I calculated the density and volume per atom of 11 crystals that contain oxygen with PBE, running VASP, and set out the values in the table below. I have included the mean atomic mass for reference. It is taken from the formula, not computed. With PBE, one should expect volumes slightly above the measured values and densities slightly below them.

| crystal | density (g/cm³) | volume per atom (Å³) | mean atomic mass (u) |
|---|---|---|---|
| Sn2TeO (P6/mmm) | 6.16 | 25.7 | 95 |
| Ge2SbO (P6_3/mmc) | 6.16 | 19.1 | 71 |
| LuGe3O (P4/mmm) | 7.22 | 18.8 | 82 |
| In2GeO4 (P-42m) | 5.00 | 17.4 | 52 |
| Ge2SbO3 (P4/mmm) | 5.53 | 15.8 | 53 |
| InO (WC type) | 7.24 | 15.0 | 65 |
| Mg2SO (R-3m) | 2.96 | 13.5 | 24 |
| TaAlO3 (F-43m) | 7.44 | 11.4 | 51 |
| AlBO2 (Cc) | 2.74 | 10.6 | 17 |
| VO2 (P2_1/c) | 4.61 | 9.9 | 28 |
| HfSi2O6 (I4/mmm) | 6.73 | 9.1 | 37 |

On the whole, crystals with a larger volume per atom also have a higher mean atomic mass, although the rule is not without exceptions. A counterexample: In2GeO4 (volume per atom 17.4 Å³, mean atomic mass 52 u) and InO (volume per atom 15.0 Å³, mean atomic mass 65 u). The volume per atom of In2GeO4 is larger, yet its mean atomic mass is lower. The volume per atom ranges from 9.1 Å³ for HfSi2O6 to 25.7 Å³ for Sn2TeO.